For 7 films that contain silicon, SIESTA calculations at the WC level give the density of states near the Fermi level and work function shown below. Structures were relaxed beforehand with PBE.

| crystal | crystal structure | film | DOS within 0.2 eV of the Fermi level (states/eV per atom) | work function (eV) |
|---|---|---|---|---|
| Ti3AlSi2(100) | – | 10 Å, Al at the surface | 0.69 | 3.01 |
| ZnCo3Si5(11-20) | P3m1 | 5.7 Å | 0.58 | 4.56 |
| Pt2Si(100) | I4/mmm | 9.9 Å | 0.44 | 5.23 |
| TiTa2Si6(001) | C222 | 6.6 Å | 0.97 | 4.07 |
| NiPdSi2(100) | P2_1 | 9.1 Å | 0.39 | 4.90 |
| TiVSi3Ge(100) | C2 | 8.3 Å | 0.65 | 4.21 |
| WSiGe(100) | I4mm | 6.6 Å | 0.76 | 4.74 |

The density of states near the Fermi level is mostly lower where the work function is larger. WSiGe(100) and TiVSi3Ge(100) break the pattern. The work function of WSiGe(100) is larger (4.74 eV against 4.21 eV), but its density of states near the Fermi level is higher (0.76 states/eV per atom against 0.65 states/eV per atom).